Density, elastic constant C11, elastic constant C12 and formation energy across crystals of four elements

Listed are 19 crystals of four elements with their density, elastic constant C11, elastic constant C12 and formation energy, as calculated with PBE in VASP 6.6.1.

| crystal | density (g/cm³) | C11 (GPa) | C12 (GPa) | formation energy (eV/atom) |
|---|---|---|---|---|
| Al2GaInN4 (P-4m2) | 5.04 | 324.6 | 48.55 | -0.744 |
| Be2Hg2SeS3 (P3m1) | 5.87 | 81.1 | 40.42 | -0.393 |
| Cs2LiLaI6 (Fm-3m) | 4.16 | 19.1 | 9.07 | -1.615 |
| NaLiAl2Se4 (P4/mmm) | 4.22 | 107.9 | 25.09 | -0.702 |
| AlGa5As5P (P3m1) | 4.66 | 125.4 | 40.54 | -0.364 |
| ZnBe3Te3S (R3m) | 4.77 | 113.9 | 33.06 | -0.453 |
| Sc2AlInN4 (P3m1) | 4.29 | 226.1 | 110.51 | -1.089 |
| Mg3Zn2CdS6 (P3m1) | 3.12 | 93.9 | 43.04 | -1.066 |
| Cd4TeSe2S (P3m1) | 5.24 | 62.9 | 36.17 | -0.560 |
| BaSr2Ti3O9 (P-3m1) | 5.30 | 313.7 | 95.94 | -3.131 |
| Cs2Rb2BrCl3 (P4mm) | 3.60 | 23.7 | 14.77 | -1.893 |
| Li2AlGaGe2 (R3m) | 3.89 | 116.5 | 21.64 | -0.290 |
| ScSnSe2I (I-4m2) | 4.36 | 47.8 | 33.85 | -0.900 |
| Ca2GaCuSe4 (I-42m) | 3.82 | 45.3 | 37.59 | -1.042 |
| MgZn2Se2S (P-3m1) | 5.04 | 122.1 | 51.17 | -0.677 |
| YPbPO (P4/mmm) | 6.79 | 146.8 | 68.84 | -1.178 |
| InBPN (R3m) | 5.00 | 230.4 | 62.30 | -0.147 |
| NaLaSO (P4/nmm) | 4.33 | 120.5 | 30.00 | -2.317 |
| Mg2ZnCdO4 (P4mm) | 5.46 | 258.6 | 76.25 | -1.861 |

Of the crystals listed, Al2GaInN4 has the highest elastic constant C11 (324.6 GPa) and Cs2LiLaI6 the lowest elastic constant C11 (19.1 GPa). The elastic constant C12 and the elastic constant C11 largely follow each other: a higher elastic constant C12 usually comes with a higher elastic constant C11. An exception: the elastic constant C12 of Ca2GaCuSe4 is higher than that of Li2AlGaGe2 (37.59 GPa against 21.64 GPa), whereas its elastic constant C11 is lower (45.3 GPa against 116.5 GPa). The 3 crystals that contain indium have a mean elastic constant C11 of 260.4 GPa, the others one of 112.5 GPa.